Using r2SCAN in GPAW, we calculated the work function, surface energy and density of states near the Fermi level of 9 films with (10-11) faces, and the results are listed below.

| crystal | crystal structure | film | work function (eV) | surface energy (J/m²) | DOS within 0.2 eV of the Fermi level (states/eV per atom) |
|---|---|---|---|---|---|
| MoB2(10-11) | P6/mmm | 8.2 Å | 4.929 | 1.06 | 0.46 |
| AlB2(10-11) | P6/mmm | 6.1 Å | 4.553 | 1.70 | 0.27 |
| Al(10-11) | R-3m | 5.8 Å | 4.271 | 0.75 | 0.17 |
| RhPb(10-11) | P6/mmm | 12.1 Å | 4.183 | 1.07 | 0.43 |
| ZrB2(10-11) | P6/mmm | 10.8 Å | 4.095 | 2.95 | 0.26 |
| In(10-11) | R-3m | 8.6 Å | 3.965 | 0.33 | 0.43 |
| BaSi2(10-11) | CdI2 type | 11.6 Å | 2.974 | 0.49 | 0.40 |
| Y2C(10-11) | R-3m | 6.1 Å | 2.888 | 1.26 | 1.23 |
| Ca2N(10-11) | R-3m | 9.1 Å | 2.394 | 0.72 | 0.35 |

The highest density of states near the Fermi level in the table belongs to Y2C(10-11) (1.23 states/eV per atom). The lowest density of states near the Fermi level belongs to Al(10-11) (0.17 states/eV per atom). In this table, work function and density of states near the Fermi level show no clear relation to each other.